Calculated values of isotopically pure lattice thermal conductivity at 300 K, maximum zone-centre phonon frequency without LO shift and lattice parameter a for crystals with the rock-salt structure

Calculations with PET-OMat-S in UPET gave the isotopically pure lattice thermal conductivity at 300 K, maximum zone-centre phonon frequency without LO shift and lattice parameter a of 6 crystals with the rock-salt structure, which are listed in the table.

| crystal | lattice thermal conductivity at 300 K, single isotopes (W/(m K)) | max. phonon at Γ, no LO shift (cm⁻¹) | a (Å) |
|---|---|---|---|
| CaO | 21.51 | 255.43 | 4.84 |
| CaS | 24.26 | 216.76 | 5.72 |
| GaN | 6.91 | 204.75 | 4.28 |
| CaSe | 14.14 | 169.24 | 5.97 |
| SrSe | 12.80 | 126.58 | 6.30 |
| BaTe | 6.40 | 86.95 | 7.09 |

The highest isotopically pure lattice thermal conductivity at 300 K in the table belonged to CaS (24.26 W/(m K)), the lowest to BaTe (6.40 W/(m K)). Where the maximum zone-centre phonon frequency without LO shift was higher, the isotopically pure lattice thermal conductivity at 300 K was usually higher too.

Against this, CaO had a higher maximum zone-centre phonon frequency without LO shift than CaS (255.43 cm⁻¹ and 216.76 cm⁻¹), while its isotopically pure lattice thermal conductivity at 300 K was lower (21.51 W/(m K) and 24.26 W/(m K)). For the 3 entries that contain calcium, the mean isotopically pure lattice thermal conductivity at 300 K came to 19.97 W/(m K). For the others it came to 8.70 W/(m K).